## Density and elastic constant C33 in a set of crystals of space group P3m1

In this example we look at 8 crystals of space group P3m1. For each of them the table gives the density and elastic constant C33, all calculated with r2SCAN using VASP 6.6.1.

```
crystal,density (g/cm³),C33 (GPa)
Cd2HgTe3,6.33,67
AlB2As3,4.55,273
GaB2SbAs2,5.52,236
AlIn2Bi3,6.72,73
GaB2PN2,4.26,547
AlGaSbP,4.24,155
AlTlAsP,5.61,136
Hg2SeS,7.62,86
```

Of all the crystals listed, Hg2SeS has the highest density (7.62 g/cm³) and AlGaSbP the lowest (4.24 g/cm³). There is a clear inverse trend between the density and the elastic constant C33. On the whole, the crystals with a higher density show a lower elastic constant C33. An exception can be found in AlB2As3 and AlGaSbP. With 4.55 g/cm³, AlB2As3 has a higher density than AlGaSbP with 4.24 g/cm³, yet its elastic constant C33 (273 GPa) is higher than the elastic constant C33 of AlGaSbP (155 GPa). A similar density does not guarantee a similar elastic constant C33, as GaB2PN2 and AlGaSbP show. With 4.26 g/cm³ and 4.24 g/cm³, their density hardly differs, but the elastic constant C33 is 547 GPa and 155 GPa respectively.